The table we put together listed the defect formation energy, maximum shift of a host atom and outward shift of the neighbours of 12 zinc vacancies, all calculated with PBE in VASP.

```
crystal     crystal structure                                                               defect  defect formation energy (eV)  max. shift of a host atom (Å)  mean outward shift of neighbours (Å)
MgZn2             cubic Laves                                         Zn vacancy, cell of 23 atoms                           0.3                           0.10                                 -0.10
ZnTe                     Imm2  Zn vacancy, −3% biaxial strain in the (110) plane, cell of 31 atoms                           1.1                           0.26                                 -0.22
Ti2Zn                  I4/mmm                                         Zn vacancy, cell of 26 atoms                           1.6                           0.08                                 -0.01
Ta4Zn5                 I4/mmm                          Zn vacancy (14-fold site), cell of 26 atoms                           1.8                           0.18                                 -0.03
Zn2Cd2TeS3               Pmm2                  Zn vacancy (next to 2 S and 2 Te), cell of 31 atoms                           2.3                           0.27                                 -0.10
Zn6SeS5                  P3m1                           Zn vacancy (site 5 of 6), cell of 35 atoms                           3.2                           0.19                                 -0.15
Zn5Se2S3                   Cm                           Zn vacancy (site 5 of 5), cell of 29 atoms                           3.9                           0.11                                  0.02
ZnAu2SiO4               P-3m1                                         Zn vacancy, cell of 31 atoms                           4.7                           0.11                                 -0.01
MgZn4CdO6                P3m1                           Zn vacancy (site 2 of 4), cell of 35 atoms                           5.2                           0.40                                  0.36
MgZn3O4                  P3m1                           Zn vacancy (site 1 of 3), cell of 31 atoms                           5.4                           0.30                                  0.19
MgZn4O5                   R3m                           Zn vacancy (site 4 of 4), cell of 29 atoms                           5.4                           0.27                                  0.25
Mg2Zn5O7                  R3m                           Zn vacancy (site 1 of 5), cell of 41 atoms                           5.5                           0.29                                  0.26
```

On the whole, defect formation energy and maximum shift of a host atom moved together here. Where the defect formation energy was higher, the maximum shift of a host atom was mostly larger. One exception was the Zn vacancy in Zn5Se2S3 against the Zn vacancy in ZnTe. The Zn vacancy in Zn5Se2S3 had the higher defect formation energy (3.9 eV against 1.1 eV), yet its maximum shift of a host atom was smaller, 0.11 Å against 0.26 Å. For the defects, we used neutral charge states and energies relative to the pure elements, with which atoms were exchanged.